For 15 crystals that contain oxygen I give here the density, volume per atom and minimum direct gap. The values come from my own calculations with optB88-vdW, run in VASP. Mean atomic masses are taken from the formula of each crystal. They are not calculated results.

| crystal | density (g/cm³) | mean atomic mass (u) | volume per atom (Å³) | minimum direct gap (eV) |
|---|---|---|---|---|
| PbO (P4/nmm) | 8.97 | 111.6 | 20.65 | 2.196 |
| ScCuSeO (Pmm2) | 5.21 | 50.9 | 16.21 | 0.393 |
| NaBiO2 (P4mm) | 7.02 | 66.0 | 15.60 | 1.351 |
| Pb2Bi2O7 (Fd-3m) | 9.39 | 85.9 | 15.18 | 1.711 |
| In2CdO4 (spinel) | 6.72 | 58.0 | 14.32 | 0.994 |
| Ba2ZrTiO6 (P4/mmm) | 6.01 | 51.0 | 14.08 | 1.960 |
| Sn2Bi2O7 (Fd-3m) | 8.29 | 69.8 | 13.97 | 2.950 |
| Ge2Bi2O7 (Fd-3m) | 8.24 | 61.4 | 12.37 | 2.747 |
| GaAgO2 (R-3m) | 7.06 | 52.4 | 12.32 | 1.752 |
| SrTiO3 (cubic perovskite) | 5.04 | 36.7 | 12.09 | 2.192 |
| Li2NbSbO6 (R3) | 4.73 | 32.5 | 11.39 | 2.934 |
| Si2Bi2O7 (Fd-3m) | 7.90 | 53.3 | 11.21 | 3.478 |
| AlCuO2 (P6_3/mmc) | 5.01 | 30.6 | 10.16 | 2.708 |
| NbAlO4 (P-4m2) | 5.10 | 30.6 | 9.98 | 2.204 |
| Al2O3 (R-3c) | 3.90 | 20.4 | 8.68 | 6.132 |

- On the whole, the minimum direct gap is smaller where the volume per atom is larger.
- PbO has a larger volume per atom than In2CdO4 (20.65 Å³ against 14.32 Å³), yet its minimum direct gap is larger: 2.196 eV against 0.994 eV.
- Another case that does not fit is Sn2Bi2O7 compared with NbAlO4. With 13.97 Å³ against 9.98 Å³, Sn2Bi2O7 has the larger volume per atom, and still its minimum direct gap of 2.950 eV is larger than the 2.204 eV I obtain for NbAlO4.
- I compared the 3 crystals that contain aluminium with the remainder. Their mean minimum direct gap is 3.681 eV, that of the others 2.055 eV.